Computed densities of states near the Fermi level for crystals of three elements

Calculated values, PBEsol in FLEUR MaX-R8.1: densities of states near the Fermi level for 11 crystals of three elements, one row per crystal. Before these runs, the structures were relaxed with r2SCAN. I took the mean atomic mass from the formula, not from the calculations.

| crystal | structure | mean atomic mass (u) | DOS within 0.2 eV of the Fermi level (states/eV per atom) |
|---|---|---|---|
| Al5CuPt2 | Pm | 73.6 | 0.302 |
| NbWMo | P3m1 | 124.2 | 0.493 |
| AlFe6Si | R-3m | 48.8 | 0.812 |
| Pd5RuGe3 | Amm2 | 94.6 | 0.527 |
| TaMo3N4 | P2/m | 65.6 | 0.477 |
| HfMo2N | Cmmm | 96.1 | 0.793 |
| Ba3Al2Sn2 | Immm | 100.5 | 0.385 |
| NbAl3Ni2 | P4/mmm | 48.5 | 0.408 |
| FeNi2Pd | R3m | 69.9 | 1.252 |
| NiPdSi2 | P2_1 | 55.3 | 0.297 |
| InAuSn2 | P4/mmm | 137.3 | 0.401 |

Sorting by the mean atomic mass does not bring the density of states near the Fermi level into any recognisable order. For AlFe6Si and NbAl3Ni2 the mean atomic mass is almost the same (48.8 u, 48.5 u). The density of states near the Fermi level is not: 0.812 states/eV per atom for AlFe6Si, 0.408 states/eV per atom for NbAl3Ni2.